# Crystals of three elements: mean nearest-neighbour distance, longitudinal speed of sound, Debye temperature and Poisson's ratio

This table covers 9 crystals of three elements. It shows mean nearest-neighbour distance, longitudinal speed of sound, Debye temperature and Poisson's ratio. Each value is a PET-OMat-S result from UPET.

| crystal | structure | mean nearest-neighbour distance (Å) | longitudinal speed of sound (km/s) | elastic Debye temperature (K) | Poisson's ratio |
|---|---|---|---|---|---|
| Ge5SnN8 | I-4 | 1.87 | 6.887 | 541.9 | 0.287 |
| TaNb4C5 | Amm2 | 2.28 | 6.615 | 461.5 | 0.356 |
| LuInCo2 | Pmma | 2.55 | 3.952 | 274.2 | 0.295 |
| Ta3NbSe8 | C2/m | 2.57 | 4.188 | 303.1 | 0.178 |
| GaIrRe6 | P4/nmm | 2.67 | 4.550 | 299.5 | 0.346 |
| MgSnS2 | Pmmm | 2.69 | 5.064 | 329.7 | 0.287 |
| SrGaSi | Pmna | 2.70 | 4.515 | 300.2 | 0.244 |
| Lu3ScOs8 | P3m1 | 2.75 | 4.240 | 244.6 | 0.376 |
| Ge2Sn3Pb | P3m1 | 2.77 | 3.150 | 172.0 | 0.305 |

Of all the crystals here, Ge2Sn3Pb has the largest mean nearest-neighbour distance. Its value is 2.77 Å. The smallest mean nearest-neighbour distance is that of Ge5SnN8, 1.87 Å. Debye temperature and mean nearest-neighbour distance tend to move in opposite directions. Where the Debye temperature is higher, the mean nearest-neighbour distance is mostly smaller. Take MgSnS2 and LuInCo2. MgSnS2 has the higher Debye temperature, 329.7 K against 274.2 K. But its mean nearest-neighbour distance is larger, 2.69 Å against 2.55 Å.